VASP calculations with PBE gave the mean nearest-neighbour distance, band gap and ionisation energy of the 6 films that contain nitrogen in the table.

| crystal | crystal structure | film | mean nearest-neighbour distance (Å) | band gap (eV) | ionisation energy (eV) |
|---|---|---|---|---|---|
| ScAlN2(10-10) | R-3m | 5.3 Å | 1.91 | 0.75 | 4.50 |
| LiSi2N3(110) | Cmc2_1 | 13.8 Å | 1.76 | 3.70 | 5.54 |
| Ga2InN3(010) | Cm | 10.0 Å | 1.96 | 0.82 | 5.27 |
| Sc3Al2N5(010) | Immm | 6.6 Å | 2.12 | 0.79 | 3.94 |
| AlGa2P2N(010) | Cm | 5.5 Å | 2.06 | 0.80 | 5.40 |
| In2PN(11-20) | P3m1 | 9.7 Å | 2.25 | 0.32 | 5.06 |

Sorting by mean nearest-neighbour distance roughly reverses the order by band gap, with smaller band gaps mostly among crystals of larger mean nearest-neighbour distance. Not every pair fits. Although the mean nearest-neighbour distance of AlGa2P2N(010) is larger than that of ScAlN2(10-10) (2.06 Å, 1.91 Å), its band gap, 0.80 eV, is larger than the 0.75 eV of ScAlN2(10-10). The mean nearest-neighbour distance ranges from 1.76 Å for LiSi2N3(110) to 2.25 Å for In2PN(11-20).